# Band gap and formation energy calculated for crystals that contain indium

Using Quantum ESPRESSO, the band gap and formation energy were calculated at the LDA level for 8 crystals that contain indium, and the values are summarised in the following table. It should be borne in mind that the mean atomic mass is determined by the formula and not by the calculations.

| crystal | structure | band gap (eV) | formation energy (eV/atom) | mean atomic mass (u) |
|---|---|---|---|---|
| InCuSn | Cm | 0.00 | -0.038 | 99.0 |
| In2Ni8Se | P4/mmm | 0.00 | -0.125 | 70.7 |
| In4AsP3 | Amm2 | 0.26 | -0.207 | 78.4 |
| In2Te3 | Cc | 0.34 | -0.243 | 122.5 |
| AlGa2In3P6 | Cm | 1.02 | -0.317 | 58.1 |
| AlGa6InAs6P2 | Cm | 0.56 | -0.322 | 67.0 |
| In2TeS | Fmmm | 0.00 | -0.335 | 97.3 |
| ScInO3 | P3m1 | 2.41 | -2.812 | 41.6 |

The mean atomic mass broadly decreases as the band gap increases across the table. The comparison of In2Te3 with In2Ni8Se runs counter to this trend. Although In2Te3 has the larger band gap of the two (0.34 eV against 0.00 eV), its mean atomic mass is higher (122.5 u against 70.7 u).